We calculated the mean nearest-neighbour distance, static permittivity and Young's modulus of 7 crystals that contain selenium with PBEsol, using VASP 6.6.1, and collected the results in the table below.

| crystal | mean nearest-neighbour distance (Å) | static relative permittivity | Young's modulus (GPa) |
|---|---|---|---|
| K7NaSe4 (P-43m) | 3.23 | 7 | 21 |
| KNaSe (P4/nmm) | 3.08 | 7 | 28 |
| CsInSe2 (I4/mcm) | 2.86 | 9 | 29 |
| SrSe2 (I4/mcm) | 2.67 | 12 | 66 |
| Mg3Se2S (Cmc2_1) | 2.49 | 7 | 42 |
| MgZnSe2 (R3m) | 2.47 | 9 | 53 |
| NbCu3Se4 (P-43m) | 2.43 | 8 | 62 |

Looking at the mean nearest-neighbour distance, K7NaSe4 comes out on top with 3.23 Å, and NbCu3Se4 comes last with 2.43 Å. Crystals with a larger mean nearest-neighbour distance tend to have a lower Young's modulus, though not in every case. The trend does not hold for SrSe2 and MgZnSe2. The mean nearest-neighbour distance is 2.67 Å for SrSe2 and 2.47 Å for MgZnSe2, while the Young's modulus is 66 GPa for SrSe2, which is higher than the 53 GPa of MgZnSe2.